### Results for crystals that contain zinc: Young's modulus and elastic constant C13

Below you will find Young's modulus and elastic constant C13 of 10 crystals that contain zinc. The numbers come from PBEsol+D3 calculations run in SIESTA 5.4.2.

| crystal | structure | Young's modulus (GPa) | C13 (GPa) |
|---|---|---|---|
| ZnGeBr6 | R3 | 32.08 | 7.47 |
| ZnTe | wurtzite | 57.41 | 36.62 |
| ZnCdTe2 | P3m1 | 44.22 | 36.85 |
| ZnCdSe2 | R3m | 45.83 | 47.61 |
| ZnCdSe2 | P3m1 | 46.02 | 48.44 |
| CdZnS2 | P3m1 | 63.62 | 56.94 |
| CdZnS2 | R3m | 63.76 | 57.29 |
| ZnS | wurtzite | 83.48 | 65.00 |
| Mg2Zn3O5 | R3m | 101.36 | 95.31 |
| ZnO | P4_2/mnm | 79.82 | 141.08 |

Sorting by elastic constant C13 mostly sorts by Young's modulus as well: crystals with a higher elastic constant C13 generally show a higher Young's modulus. Compare ZnCdSe2 (R3m) with ZnTe: ZnCdSe2 (R3m) has the higher elastic constant C13, 47.61 GPa against 36.62 GPa, and still its Young's modulus is lower, 45.83 GPa against 57.41 GPa. The elastic constant C13 is highest for ZnO, at 141.08 GPa, and lowest for ZnGeBr6, at 7.47 GPa.